## Computed substitution energy and distance to the site's neighbours in carbon-doped crystals that contain nitrogen

The following table gives the substitution energy and distance to the site's neighbours of 13 carbon-doped crystals that contain nitrogen. Every value in it was calculated with SevenNet-0 in SevenNet.

| crystal | crystal structure | defect | substitution energy (eV) | mean distance to neighbours (Å) |
|---|---|---|---|---|
| TiN | rock salt | C-doped, cell of 32 atoms | 1.59 | 2.1275 |
| ZrHf3N4 | Pm-3m | C-doped, cell of 32 atoms | 1.17 | 2.2611 |
| Li4HN | I4_1/a | C-doped, cell of 24 atoms | 3.30 | 2.1719 |
| MgSnN2 | P-6m2 | C-doped, cell of 32 atoms | 2.88 | 2.2485 |
| HfTi4N5 | C2/m | C-doped, cell of 30 atoms | 1.61 | 2.1733 |
| Si3N4 | I-43d | C-doped, cell of 28 atoms | 3.32 | 1.7667 |
| AlB2N3 | Imm2 | C-doped, cell of 30 atoms | 3.54 | 1.5891 |
| InN | rock salt | C-doped, cell of 32 atoms | 1.09 | 2.3346 |
| GaAlN2 | P3m1 | C-doped, cell of 36 atoms | 3.22 | 1.9488 |
| Al2InN3 | Cm | C-doped, cell of 36 atoms | 3.38 | 2.0266 |
| Sn3N4 | P31c | C-doped, cell of 28 atoms | 2.49 | 2.1120 |
| TaNb3N4 | P-6m2 | C-doped, cell of 32 atoms | 0.35 | 2.1869 |
| Sc2InN3 | I4/mmm | C-doped, cell of 30 atoms | 2.29 | 2.2964 |

Where the distance to the site's neighbours is larger, the substitution energy is mostly lower. Compare C-doped MgSnN2 and C-doped TiN. The distance to the site's neighbours is 2.2485 Å for C-doped MgSnN2 and 2.1275 Å for C-doped TiN, the substitution energy 2.88 eV and 1.59 eV. Here the crystal with the larger distance to the site's neighbours has the higher substitution energy, contrary to the trend.

The defects are neutral, and their energies are for atoms exchanged with the pure elements.